Calculated elastic constant C13, density and Debye temperature of crystals that contain hafnium

Here the calculated elastic constant C13, density and Debye temperature are shown for 15 crystals that contain hafnium. The values come from PET-OMat-S calculations carried out in UPET 0.3.1.

```
crystal             C13 (GPa)  density (g/cm³)  elastic Debye temperature (K)
HfWC (P3m1)             135.7             14.7                          365.3
Hf4GaN3 (P6_3/mmc)      117.9             12.6                          423.7
HfNb2WN2 (P4mm)         186.6             11.7                          336.8
ZrHf4C5 (I4/mmm)        106.0             11.4                          538.7
HfSe (NiAs type)         80.9             11.1                          354.5
CeHfN2 (P4/mmm)         108.2             10.4                          432.4
HfTa2CrN4 (P3m1)        149.6             10.4                          311.4
HfW2Si3Ge3 (I4mm)        83.7             10.2                          437.1
HfTiNbN3 (P3m1)         212.5              9.2                          556.1
HfTiSnN3 (I4mm)          83.4              9.0                          462.3
MgHf2IN3 (P4/mmm)        41.6              8.6                          352.4
HfVSiC (P4/mmm)          51.5              7.8                          409.2
Sc3HfCu8 (R3m)           76.8              7.6                          317.1
Hf3Ge3N8 (P-6)           92.8              6.9                          307.9
HfSi5SnC5 (P3m1)         28.2              5.2                          670.8
```

The highest Debye temperature in the table belongs to HfSi5SnC5 (670.8 K), and the lowest to Hf3Ge3N8 (307.9 K). In this table, the Debye temperature and the elastic constant C13 show no clear relation to each other. Whether each of these crystals can be made is not something these calculations show, and some exist only on paper.